For 11 crystals of four elements, the shear modulus, density and bulk modulus were calculated with PET-OMat-S in UPET and are given in the table.

| crystal | structure | shear modulus (GPa) | density (g/cm³) | bulk modulus (GPa) |
|---|---|---|---|---|
| TiNbCr2N2 | P4mm | 144.5 | 6.90 | 258.4 |
| Hf2TiMoN4 | I4/mmm | 110.1 | 10.66 | 272.2 |
| NiPdPtSi | Pmc2_1 | 44.4 | 11.51 | 174.0 |
| Ta5Nb2WC6 | Pm | 106.1 | 12.92 | 267.8 |
| ScAl2InN4 | P2/m | 131.6 | 5.43 | 198.0 |
| Mg5Zn3Se7S | R3m | 19.3 | 3.72 | 49.2 |
| NbVCN | P3m1 | 130.6 | 6.91 | 290.3 |
| Ba2TiMnO6 | P4/mmm | 94.0 | 6.06 | 136.4 |
| Ta2WMoN4 | Amm2 | 185.3 | 13.64 | 350.0 |
| ZrHfTi2Si8 | C222 | 90.4 | 5.30 | 128.6 |
| Cd2SiSnP4 | I-4 | 32.9 | 4.31 | 62.9 |

Crystals with a higher bulk modulus mostly have a higher density as well. TiNbCr2N2 and NiPdPtSi do not fit. The bulk modulus is higher for TiNbCr2N2 (258.4 GPa against 174.0 GPa), while the density of TiNbCr2N2 is lower (6.90 g/cm³ against 11.51 g/cm³). The trend fails for NbVCN and Ta5Nb2WC6 as well: although NbVCN has the higher bulk modulus of the two (290.3 GPa, compared with 267.8 GPa for Ta5Nb2WC6), its density of 6.91 g/cm³ is lower than the 12.92 g/cm³ of Ta5Nb2WC6.